Consider the following 9 crystals that contain oxygen. Their band gap on the k-point mesh and maximum atomic spin moment were calculated using VASP at the r2SCAN level, and the results are given in the table. It should be borne in mind that the atomic positions and cell shapes come from a prior relaxation with PBE+U. Zero stands for any gap under 0.1 eV.

| crystal | structure | gap on the k-point mesh (eV) | max. spin moment of an atom (μB) |
|---|---|---|---|
| LaNbMn2O6 | Pc | 1.6 | 4.5 |
| MgMnFe4O8 | F-43m | 0.6 | 4.3 |
| VFe5O8 | C2/m | 0.0 | 4.0 |
| Fe2Pd3PtO8 | P-1 | 0.0 | 4.0 |
| Fe3SeO6 | P-1 | 0.1 | 3.7 |
| LiV2O2F3 | Cc | 0.4 | 2.0 |
| LuTlNi6O8 | Pm-3 | 0.0 | 1.1 |
| K3V2BiO8 | P-3m1 | 3.5 | 0.0 |
| Sr4NbCoO8 | Cmmm | 1.4 | 0.0 |

The maximum atomic spin moment does not follow the band gap on the k-point mesh in any obvious way here. Averaged over the 4 crystals that contain iron, the maximum atomic spin moment comes to 4.0 μB, compared with 1.5 μB for the rest.